**Comparing point defects in crystals that contain tungsten by maximum shift of a host atom and outward shift of the neighbours**

Below you will find 17 point defects in crystals that contain tungsten. Their maximum shift of a host atom and outward shift of the neighbours were calculated with MACE-MPA-0, and MACE was the program used.

| crystal | crystal structure | defect | max. shift of a host atom (Å) | mean outward shift of neighbours (Å) |
|---|---|---|---|---|
| WSiGe | I4mm | Si-on-Ge antisite, cell of 27 atoms | 0.045 | −0.02 |
| WMo | CsCl type | Mo vacancy, cell of 31 atoms | 0.028 | −0.02 |
| TaWSi4 | C2/m | W vacancy, cell of 35 atoms | 0.040 | −0.02 |
| WMoSi4 | P2_1/m | Si vacancy (next to 3 Mo, 5 Si and 2 W), cell of 23 atoms | 0.099 | −0.02 |
| ZnWO4 | P2/c | W-on-Zn antisite, cell of 24 atoms | 0.091 | −0.02 |
| Ir2RuWO8 | Pmmm | Ru-on-Ir antisite (site 1 of 2), cell of 24 atoms | 0.007 | 0.00 |
| WMo3N4 | P-6m2 | Mo vacancy (site 2 of 2), cell of 31 atoms | 0.093 | 0.01 |
| CsNbWO6 | Imma | Cs vacancy, cell of 35 atoms | 0.235 | 0.02 |
| TaW | Cmmm | Ta-on-W antisite, cell of 32 atoms | 0.028 | 0.03 |
| WMoN2 | P6_3/mmc | Mo vacancy, cell of 31 atoms | 0.103 | 0.03 |
| TaWN2 | Pmm2 | Ta vacancy (site 1 of 2), cell of 23 atoms | 0.071 | 0.04 |
| W2MoN3 | P-6m2 | Mo vacancy, +2% biaxial strain in the (0001) plane, cell of 23 atoms | 0.141 | 0.04 |
| WO3 | P4/mmm | O vacancy (site 2 of 2), −0.5% biaxial strain in the (001) plane, cell of 31 atoms | 0.313 | 0.06 |
| Ba2CaWO6 | I4/m | Ba vacancy, cell of 29 atoms | 0.273 | 0.08 |
| Nb2WCN2 | Amm2 | Nb vacancy (next to 2 C and 4 N), cell of 29 atoms | 0.166 | 0.10 |
| ReW2O9 | Cmmm | O vacancy (site 1 of 4), cell of 23 atoms | 0.246 | 0.21 |
| W3MoO12 | Pmm2 | O vacancy (site 1 of 5), cell of 31 atoms | 0.247 | 0.25 |

As a general pattern, the outward shift of the neighbours tends to be larger where the maximum shift of a host atom is larger. Some crystals may not follow it. Exceptions do occur, such as the Si vacancy in WMoSi4 compared with the Ta-on-W antisite in TaW. With 0.099 Å against 0.028 Å, the Si vacancy in WMoSi4 has the larger maximum shift of a host atom, but its outward shift of the neighbours (−0.02 Å) is smaller than that of the Ta-on-W antisite in TaW (0.03 Å). A second exception appears when we compare the Cs vacancy in CsNbWO6 with the Ta vacancy in TaWN2. Of the two, the Cs vacancy in CsNbWO6 has the larger maximum shift of a host atom (0.235 Å against 0.071 Å), yet its outward shift of the neighbours is smaller than that of the Ta vacancy in TaWN2 (0.02 Å against 0.04 Å). On average, the maximum shift of a host atom is 0.202 Å for the 7 crystals that contain oxygen and 0.081 Å for the remaining ones. Among these crystals, the O vacancy in WO3 has the largest maximum shift of a host atom (0.313 Å). The smallest value, 0.007 Å, is found for the Ru-on-Ir antisite in Ir2RuWO8.